# Density and volume per atom in a set of crystals of space group P6/mmm

Here we look at 14 crystals of space group P6/mmm. Their density and volume per atom were calculated with PBE, using the unnamed plane-wave code, and are given in the table. The mean atomic mass in the table is not a calculated result, since it follows directly from the formula.

| crystal | mean atomic mass (u) | density (g/cm³) | volume per atom (Å³) |
|---|---|---|---|
| Mg2H3 | 10 | 1.5 | 11.30 |
| MgSnO4 | 35 | 2.7 | 21.50 |
| Sc2ZrN3 | 37 | 4.7 | 13.28 |
| Ti4B | 40 | 4.0 | 16.80 |
| ZrB | 51 | 4.6 | 18.28 |
| SrO | 52 | 3.5 | 24.28 |
| Ca2Zr2N | 55 | 3.0 | 30.16 |
| Co4Ge | 62 | 6.0 | 17.15 |
| LaSc2F | 62 | 3.4 | 30.08 |
| La3Si2O | 81 | 3.9 | 35.01 |
| Be4Pt2Os | 88 | 10.7 | 13.72 |
| La4LuF3 | 98 | 5.6 | 28.98 |
| MnIn3 | 100 | 6.6 | 24.95 |
| TiPb2 | 154 | 9.9 | 25.82 |

The highest density we found belongs to Be4Pt2Os, at 10.7 g/cm³. The lowest belongs to Mg2H3, at 1.5 g/cm³. Most of the time, the crystals whose density is higher are also the ones whose mean atomic mass is higher. Sc2ZrN3 and LaSc2F depart from this pattern. The density is higher for Sc2ZrN3 (4.7 g/cm³) than for LaSc2F (3.4 g/cm³), yet the mean atomic mass of Sc2ZrN3, at 37 u, is lower than the 62 u found for LaSc2F. LaSc2F has heavier atoms than Sc2ZrN3 but still the lower density. The reason is the volume per atom: 30.08 Å³ for LaSc2F compared with 13.28 Å³ for Sc2ZrN3. PBE usually gives volumes slightly larger than measured, so the densities come out slightly too low.